**The surface energy and electron affinity of films with (001) faces**

This table brings together 10 films with (001) faces and reports their surface energy and electron affinity, which we compute with r2SCAN in VASP 6.6.1.

```
crystal	crystal structure	film	surface energy (J/m²)	electron affinity (eV)
InCl(001)	Cmcm	6.7 Å	0.2	3.08
ZnSb(001)	Pbca	8.1 Å	0.4	4.03
Na4ZnCdS4(001)	I222	21.8 Å	0.3	2.33
NaMgF3(001)	Pnma	10.7 Å	0.8	1.56
HfO2(001)	P2_1/c	13.1 Å	1.8	3.14
SnS2(001)	Fd-3m	7.9 Å	0.4	4.85
MgO(001)	rock salt	10.4 Å	1.1	1.15
InAs(001)	Pa-3	3.7 Å	0.3	3.57
TiO2(001)	Pnma	13.6 Å	0.9	3.87
HfTe2(001)	Fd-3m	14.1 Å	0.4	5.08
```

We find no clear connection between the electron affinity and the surface energy among these crystals.